Here we have 14 crystals of two elements, and for each one the table lists the band gap and effective hole mass, all calculated with LDA in CP2K.

| crystal | structure | band gap (eV) | hole mass (mₑ) |
|---|---|---|---|
| B2Te5 | I4/m | 0.61 | 0.29 |
| Si9Sn | I-4 | 0.54 | 0.22 |
| MgS2 | Pa-3 | 2.24 | 0.79 |
| MgSe | zinc blende | 2.32 | 0.44 |
| AsI3 | R-3 | 1.90 | 0.87 |
| Si2Ge | Imma | 0.44 | 0.18 |
| SiGe11 | P3m1 | 0.36 | 0.06 |
| ZnS | wurtzite | 2.12 | 0.41 |
| SnF4 | I4/mmm | 3.19 | 2.99 |
| AlAs | zinc blende | 1.52 | 0.24 |
| TiO2 | I4_1/amd | 2.01 | 1.34 |
| SiGe9 | R3m | 0.41 | 0.07 |
| SiH | P-3m1 | 1.88 | 0.28 |
| CaF2 | fluorite | 7.27 | 1.82 |

There's a trend here: go to a larger effective hole mass and the band gap tends to be larger too. Not every pair fits. With 1.34 mₑ, TiO2 has a larger effective hole mass than MgSe (0.44 mₑ), and still its band gap of 2.01 eV is smaller than that of MgSe, 2.32 eV. The 5 crystals that contain silicon have a mean effective hole mass of 0.16 mₑ, and the rest a mean of 1.02 mₑ.